Distance to the site's neighbours, change in volume per atom and maximum gap near the Fermi level for a set of point defects in crystals that contain carbon

Listed below are the distance to the site's neighbours, change in volume per atom and maximum gap near the Fermi level of 8 point defects in crystals that contain carbon. None of the values is taken from experiment: each was calculated with PBE, with VASP used for the runs.

```
crystal  crystal structure                                                                 defect  mean distance to neighbours (Å)  change in volume (%)  max. gap near the Fermi level (eV)
HfSiC2                 R3m  Nb-doped, +2.25% biaxial strain in the (0001) plane, cell of 28 atoms                             2.07                 −0.35                                 1.2
TiSiC2                P3m1                                             Sb-doped, cell of 48 atoms                             2.13                  1.77                                 0.8
Si4SnC5               P3m1                                                                   5% B                             1.97                  1.01                                 1.0
CoCO3                 R-3c                                                                 25% Cu                             2.17                  0.27                                 0.9
KAuC2N2                R-3                                             Sr-doped, cell of 36 atoms                             2.63                 −4.55                                 2.6
SiC                  I-4m2                          3.7% B, +1% biaxial strain in the (001) plane                             1.78                 −0.83                                 1.1
Si6GeC5               P31m                                              B-doped, cell of 36 atoms                             1.96                  1.01                                 1.1
LiC                   Immm     N-doped, −1.5% biaxial strain in the (100) plane, cell of 32 atoms                             1.21                 −1.17                                 3.0
```

At one end of the range lies Sb-doped TiSiC2, whose change in volume per atom of 1.77 % is the largest in the table. At the other end lies Sr-doped KAuC2N2, with −4.55 %. The change in volume per atom and the maximum gap near the Fermi level are seen to move in opposite directions in most cases, so that crystals with a larger change in volume per atom tend to show a smaller maximum gap near the Fermi level.

Exceptions do occur. For B-doped Si6GeC5, a change in volume per atom of 1.01 % is found together with a maximum gap near the Fermi level of 1.1 eV, and for CoCO3 with 25% Cu, a change in volume per atom of 0.27 % together with a maximum gap near the Fermi level of 0.9 eV. Thus B-doped Si6GeC5 has the larger change in volume per atom, but its maximum gap near the Fermi level is larger. A mean change in volume per atom of 0.52 % is obtained for the 5 crystals that contain silicon, and one of −1.82 % for the rest.